Data set: minimum direct gap and formation energy of crystals that contain fluorine

We calculate the minimum direct gap and formation energy of 12 crystals that contain fluorine with PBE, running Quantum ESPRESSO, and collect the results in this table. The mean atomic mass column needs only the formula of each crystal, not a calculation.

\begin{tabular}{lrrrr}
\hline
crystal & structure & minimum direct gap (eV) & formation energy (eV/atom) & mean atomic mass (u) \\
\hline
KScF4 & I-4m2 & 6.098 & -3.465 & 26.7 \\
KLiF2 & P4/mmm & 5.584 & -2.558 & 21.0 \\
Cs4RbBr2F3 & P4/mmm & 4.146 & -2.206 & 83.4 \\
ZnPb2F6 & I4/mmm & 4.029 & -2.307 & 66.0 \\
CsPbF3 & R3c & 3.245 & -2.529 & 79.4 \\
CsTlClF2 & Imm2 & 2.773 & -1.946 & 82.1 \\
Li2AgF3 & I4/mmm & 2.575 & -2.131 & 29.8 \\
CdHF & half-Heusler & 2.270 & -0.799 & 44.1 \\
CsTlIF2 & Imm2 & 2.050 & -1.779 & 100.4 \\
Rb2NiF6 & Fm-3m & 1.796 & -2.232 & 38.2 \\
LiInPt2F8 & I422 & 1.031 & -1.712 & 55.3 \\
LuVN2F2 & P-4m2 & 0.527 & -1.941 & 48.7 \\
\hline
\end{tabular}

A larger minimum direct gap generally goes with a lower formation energy in this table. Compare CsTlClF2 with Rb2NiF6: CsTlClF2 has a larger minimum direct gap (2.773 eV against 1.796 eV), and still its formation energy is higher (-1.946 eV/atom against -2.232 eV/atom). At 6.098 eV, the minimum direct gap of KScF4 is the largest in the table. LuVN2F2 sits at the other end with 0.527 eV.